**A comparison of maximum atomic spin moment and maximum gap near the Fermi level across antimony-doped crystals**

This table collects calculated maximum atomic spin moment and maximum gap near the Fermi level for 11 antimony-doped crystals. The calculations were carried out in Quantum ESPRESSO with PBE.

| crystal | crystal structure | defect | max. spin moment of an atom (μB) | max. gap near the Fermi level (eV) |
|---|---|---|---|---|
| CdSnF6 | R-3 | Sb-doped, +3% biaxial strain in the (0001) plane, cell of 32 atoms | 0.14 | 2.794 |
| Li4TiO4 | Cmcm | Sb-doped, cell of 36 atoms | 0.21 | 2.110 |
| CaSnB2O6 | R-3 | Sb-doped, cell of 40 atoms | 0.17 | 2.068 |
| Si2GeN4 | Pm | Sb-doped, cell of 28 atoms | 0.19 | 1.557 |
| Mg2SeS | P3m1 | Sb-doped, cell of 36 atoms | 0.25 | 1.507 |
| GeO2 | C2 | Sb-doped, cell of 24 atoms | 0.21 | 1.389 |
| La2PbS4 | I-42d | Sb-doped, cell of 28 atoms | 0.20 | 1.242 |
| HfSiC2 | R3m | Sb-doped, +2.25% biaxial strain in the (0001) plane, cell of 28 atoms | 0.03 | 1.054 |
| S | P3_121 | Sb-doped, cell of 27 atoms | 0.21 | 0.938 |
| NaYZnN2 | I4mm | Sb-doped, cell of 25 atoms | 0.13 | 0.261 |
| Mg3MnTe4 | P-4m2 | Sb-doped, cell of 32 atoms | 4.21 | 0.226 |

Of the crystals in the table, Sb-doped CdSnF6 has the largest maximum gap near the Fermi level (2.794 eV) and Sb-doped Mg3MnTe4 has the smallest maximum gap near the Fermi level (0.226 eV). The maximum atomic spin moment and the maximum gap near the Fermi level do not appear to be related in any obvious way here.